We worked through 11 single layers that contain sulfur in VASP, computing the band gap, electron affinity and mean nearest-neighbour distance of each with r2SCAN, and the results went into the table below.

| crystal | band gap (eV) | electron affinity (eV) | mean nearest-neighbour distance (Å) |
|---|---|---|---|
| Zr2TeSe2S | 0.4 | 5.000 | 2.66 |
| VSeS | 0.6 | 5.458 | 2.40 |
| Hf3TiS8 | 1.1 | 5.467 | 2.49 |
| Zr3Se2S4 | 1.3 | 5.193 | 2.60 |
| ZrHfPtS6 | 1.7 | 4.981 | 2.46 |
| W3Se4S2 | 1.7 | 3.753 | 2.46 |
| In4Te2SeS | 1.7 | 4.178 | 2.66 |
| In3TeSeS | 1.9 | 4.169 | 2.63 |
| NbS2Br2 | 1.9 | 3.998 | 2.39 |
| Pt2SnSe4S2 | 1.9 | 4.335 | 2.47 |
| Al3Se2S | 2.3 | 3.833 | 2.39 |

When we lined up band gap against electron affinity, the crystals with a larger band gap mostly had a smaller electron affinity, though not in every case. One exception was In3TeSeS against W3Se4S2. In3TeSeS had the larger band gap (1.9 eV against 1.7 eV), yet its electron affinity was larger, 4.169 eV against 3.753 eV. Among the 3 crystals that contain zirconium, the average electron affinity was 5.058 eV, against 4.399 eV among all the others.